### Band gap, ionisation energy and electron affinity of sheets that contain tellurium from calculation

For 6 sheets that contain tellurium, the table reports band gap, ionisation energy and electron affinity. All entries come from PBEsol calculations run in GPAW. Prior to these calculations, PBE+D3(BJ) was used to relax the structures.

| crystal | form | band gap (eV) | ionisation energy (eV) | electron affinity (eV) |
|---|---|---|---|---|
| In2Te5 | single layer | 1.036 | 5.0 | 4.0 |
| InTe | 2 layers | 0.896 | 5.1 | 4.2 |
| BiSbTe3 | single layer | 0.775 | 5.1 | 4.3 |
| BiSbTeSe2 | 3 layers | 0.429 | 5.3 | 4.8 |
| Bi2TeSe2 | 3 layers | 0.612 | 5.3 | 4.7 |
| CdMoTeO6 | 2 layers | 2.856 | 7.9 | 5.1 |

No clear relation between electron affinity and band gap appears in this table. Splitting the table, the 3 crystals that contain bismuth average 0.605 eV in band gap, while the others average 1.596 eV. At 2.856 eV, the band gap of CdMoTeO6 is the largest listed. BiSbTeSe2 sits at the other end with 0.429 eV.